**Calculated minimum direct gaps for crystals of two elements**

The table below lists the minimum direct gaps of 16 crystals of two elements, as calculated with r2SCAN in VASP. The calculations use structures that had previously been relaxed with PBEsol. The mean atomic mass is not a result of the calculations. It follows directly from the chemical formula.

```
crystal  structure  mean atomic mass (u)  minimum direct gap (eV)
GeS            R3m                 52.34                      0.3
FeSi         P2_13                 41.97                      0.3
SiGe7         C2/m                 67.06                      0.5
SiGe            R3                 50.36                      0.7
Si3Ge           Pm                 39.22                      0.8
In2O3         R-3m                 55.53                      1.2
SiTe2        I-42d                 94.43                      1.6
SnO2      P4_2/nmc                 50.24                      1.6
Ta2O5       I4/mmm                 63.13                      2.1
SnO2          P2_1                 50.24                      2.7
AlH3          R-3c                  7.50                      3.4
TiO2          Pnma                 26.62                      3.8
SiC       wurtzite                 20.05                      4.5
CaCl2         Pnnm                 36.99                      6.0
SiO2          Ima2                 20.03                      6.7
CaF2      fluorite                 26.02                      8.3
```

Separating the 4 crystals that contain germanium from the others gives mean minimum direct gaps of 0.6 eV and 3.5 eV, respectively. On the whole, the crystals with the higher mean atomic mass are those with the smaller minimum direct gap. Compare SiTe2 with FeSi. The mean atomic mass is higher for SiTe2 (94.43 u, against 41.97 u), while the minimum direct gap of SiTe2 is larger (1.6 eV, against 0.3 eV).